# Table of band gap, ionisation energy and electron affinity for films with (100) faces

Calculations with LDA in GPAW 26.7.0 give the band gap, ionisation energy and electron affinity of the 8 films with (100) faces shown in the table.

| crystal | crystal structure | film | band gap (eV) | ionisation energy (eV) | electron affinity (eV) |
|---|---|---|---|---|---|
| HfO2(100) | P4_2/nmc | 7.1 Å | 3.6 | 6.03 | 2.4 |
| ZrHfO4(100) | Pmmn | 3.5 Å | 3.6 | 6.32 | 2.8 |
| Ga2S3(100) | Imm2 | 3.6 Å | 2.6 | 6.40 | 3.8 |
| NaAg2SbS4(100) | I-42m | 9.1 Å | 0.9 | 5.51 | 4.6 |
| SiSn(100) | Pmma | 12.4 Å, H-capped | 0.7 | 4.54 | 3.8 |
| BeGaAgS3(100) | P-1 | 9.7 Å | 0.6 | 5.97 | 5.4 |
| CdSb(100) | Pbca | 12.8 Å | 0.6 | 4.82 | 4.3 |
| Ti2Ni2SiGe(100) | Pmn2_1 | 3.6 Å | 0.1 | 4.73 | 4.6 |

BeGaAgS3(100) has the largest electron affinity in the table, at 5.4 eV, and HfO2(100) the smallest, at 2.4 eV. In most cases the electron affinity is smaller where the band gap is larger. NaAg2SbS4(100) departs from this: its band gap is larger than that of CdSb(100) (0.9 eV against 0.6 eV), yet its electron affinity is larger (4.6 eV against 4.3 eV). Crystals that contain sulfur, 3 in number, average an electron affinity of 4.6 eV, the others 3.6 eV.